# Crystals of space group I4/mmm that contain bismuth, band gaps

I calculated the band gaps of 14 crystals of space group I4/mmm that contain bismuth with r2SCAN in GPAW, and the table below lists the results. The mean atomic mass is determined by the formula and is not a computed result.

| crystal | band gap (eV) | mean atomic mass (u) |
|---|---|---|
| Cs2NaBiI6 | 2.541 | 125.9 |
| Bi2Cl5F | 1.585 | 76.8 |
| Ca4Bi2O | 1.215 | 84.9 |
| Cs2AgBiI4Br2 | 1.206 | 125.0 |
| K5Sr2Bi3 | 0.453 | 99.8 |
| Na5Sr2Bi3 | 0.428 | 91.7 |
| Cs5Sr2Bi3 | 0.305 | 146.7 |
| Rb5Sr2Bi3 | 0.253 | 123.0 |
| Zn3Bi | 0.000 | 101.3 |
| Pb4Bi2O | 0.000 | 180.4 |
| Sr2Bi | 0.000 | 128.1 |
| BaRh2Bi2 | 0.000 | 152.2 |
| HgBi3 | 0.000 | 206.9 |
| Ba2Bi | 0.000 | 161.2 |

In the series Na5Sr2Bi3 0.428 eV, K5Sr2Bi3 0.453 eV, Rb5Sr2Bi3 0.253 eV, Cs5Sr2Bi3 0.305 eV, where only one element changes down its group, the band gap does not change in one direction. I see the band gap and the mean atomic mass moving in opposite directions in most cases: a crystal with a larger band gap usually has a lower mean atomic mass. An exception I find is Cs2NaBiI6, whose band gap (2.541 eV) is larger than that of Na5Sr2Bi3 (0.428 eV) while its mean atomic mass (125.9 u) is higher than that of Na5Sr2Bi3 (91.7 u). A further exception appears when I compare Cs5Sr2Bi3 with Zn3Bi. Cs5Sr2Bi3 has the larger band gap of the two, 0.305 eV against 0.000 eV, yet the mean atomic mass of Cs5Sr2Bi3 is higher, with 146.7 u against 101.3 u for Zn3Bi. I get a mean band gap of 1.351 eV for the 3 crystals that contain caesium and 0.358 eV for the remaining ones.